Table of maximum atomic spin moment and gap between filled and empty levels for point defects in crystals that contain oxygen

Each row gives one of 12 point defects in crystals that contain oxygen. The columns hold the maximum atomic spin moment and gap between filled and empty levels, as calculated with PBE in CP2K.

| crystal | crystal structure | defect | max. spin moment of an atom (μB) | gap between filled and empty levels (eV) |
|---|---|---|---|---|
| BiPO5 | Cc | Ge-doped, cell of 42 atoms | 0.304 | 0.177 |
| Ba4Ti2PtO10 | Cmce | Nb-doped, cell of 34 atoms | 0.478 | 0.509 |
| AlBO3 | R-3c | Pb-doped, cell of 40 atoms | 0.573 | 0.407 |
| AlIn3O6 | R3 | In vacancy (site 2 of 3), cell of 39 atoms | 0.574 | 0.139 |
| YAlO3 | R3 | 16.7% P | 0.783 | 0.121 |
| TiO2 | Pbcn | N-doped, cell of 24 atoms | 0.842 | 1.022 |
| SiO2 | I-42d | Cu interstitial, +1% biaxial strain in the (001) plane, cell of 25 atoms | 0.894 | 0.085 |
| WO3 | ReO3 type | H interstitial, cell of 33 atoms | 0.953 | 0.045 |
| Li2TaNbO6 | R3 | Ta vacancy, cell of 39 atoms | 1.059 | 0.000 |
| MgZnO2 | P3m1 | Ni-doped, cell of 36 atoms | 1.642 | 0.185 |
| MnO | R-3m | Mn vacancy, cell of 27 atoms | 4.712 | 0.000 |
| TiMn2SnO6 | R3 | Bi-doped, cell of 40 atoms | 4.757 | 0.024 |

Sorting by gap between filled and empty levels roughly sorts by maximum atomic spin moment in the opposite direction. The match is not exact. Compare N-doped TiO2 with Ge-doped BiPO5. The gap between filled and empty levels of N-doped TiO2 is larger, at 1.022 eV versus 0.177 eV. Its maximum atomic spin moment, at 0.842 μB versus 0.304 μB, is larger all the same. Split the table into the 3 crystals that contain titanium and the rest. The mean gap between filled and empty levels is 0.518 eV for the first group and 0.129 eV for the second.